## Computed mean nearest-neighbour distance and work function for single layers that contain chlorine

All values in the table were calculated with PBEsol in GPAW and give the mean nearest-neighbour distance and work function of 9 single layers that contain chlorine.

```json
[
  {"crystal": "Y3I2Cl", "mean nearest-neighbour distance (Å)": 2.845, "work function (eV)": 4.5},
  {"crystal": "Y3ICl2", "mean nearest-neighbour distance (Å)": 2.790, "work function (eV)": 4.6},
  {"crystal": "TiCl3", "mean nearest-neighbour distance (Å)": 2.396, "work function (eV)": 5.1},
  {"crystal": "TiClO", "mean nearest-neighbour distance (Å)": 2.131, "work function (eV)": 5.2},
  {"crystal": "FeNi2Cl6", "mean nearest-neighbour distance (Å)": 2.370, "work function (eV)": 5.5},
  {"crystal": "TiFeCl6", "mean nearest-neighbour distance (Å)": 2.360, "work function (eV)": 5.7},
  {"crystal": "VCl3", "mean nearest-neighbour distance (Å)": 2.354, "work function (eV)": 5.7},
  {"crystal": "VCrCl6", "mean nearest-neighbour distance (Å)": 2.331, "work function (eV)": 5.8},
  {"crystal": "VFeCl6", "mean nearest-neighbour distance (Å)": 2.336, "work function (eV)": 6.2}
]
```

As a tendency, a smaller mean nearest-neighbour distance is found together with a larger work function. One exception is TiFeCl6, whose work function (5.7 eV) is larger than that of TiClO (5.2 eV) while its mean nearest-neighbour distance (2.360 Å) is larger than that of TiClO (2.131 Å). In the table, the largest work function belongs to VFeCl6 (6.2 eV) and the smallest work function to Y3I2Cl (4.5 eV). Crystals that contain vanadium (3 in the table) average 5.9 eV in work function, the others 5.1 eV.